For 16 films that contain tellurium, the band gap, ionisation energy and electron affinity were calculated with HSEsol in VASP. The results are listed in the table below. All calculations used structures previously relaxed with PBEsol.

```
crystal,crystal structure,film,band gap (eV),ionisation energy (eV),electron affinity (eV)
RhAsTe(001),P2_13,15.4 Å,0.567,5.3,4.7
InTe(010),C2/m,8.9 Å,1.007,5.4,4.4
GeTe(11-20),R3m,22.9 Å,0.690,4.9,4.2
Ge4SnTe5(010),Cm,8.4 Å,0.870,4.8,4.0
Cd3TeSe2(11-20),P3m1,6.6 Å,2.252,6.1,3.8
CdPbTeSe(11-20),R3m,8.5 Å,1.457,5.2,3.8
BiSbTeO2(101),–,"8 Å, Sb at the surface",1.432,5.2,3.8
SnTe(001),rock salt,12.6 Å,0.582,4.2,3.6
CdHgTeSe(11-20),R3m,4.5 Å,2.342,5.9,3.5
Pb5Te4Se(11-20),R-3m,4.5 Å,1.606,5.1,3.5
HgCdTe2(100),Pmn2_1,4.6 Å,2.601,5.9,3.3
Zn2TeSe(11-20),P3m1,6.2 Å,2.950,6.2,3.3
Pb2TeS(11-20),R-3m,4.4 Å,2.109,5.3,3.2
RbInTe2(101),–,"8 Å, Rb at the surface",2.080,5.2,3.1
Cs2RbIn3Te6(101),–,"8 Å, Cs at the surface",2.035,5.0,2.9
SrTe(110),rock salt,9.4 Å,2.403,4.8,2.4
```

With some exceptions, the crystals with larger band gaps are those with smaller electron affinities. Compare CdHgTeSe(11-20) (band gap 2.342 eV, electron affinity 3.5 eV) with Cs2RbIn3Te6(101) (band gap 2.035 eV, electron affinity 2.9 eV). The band gap is larger for CdHgTeSe(11-20), but the electron affinity is larger, contrary to the tendency.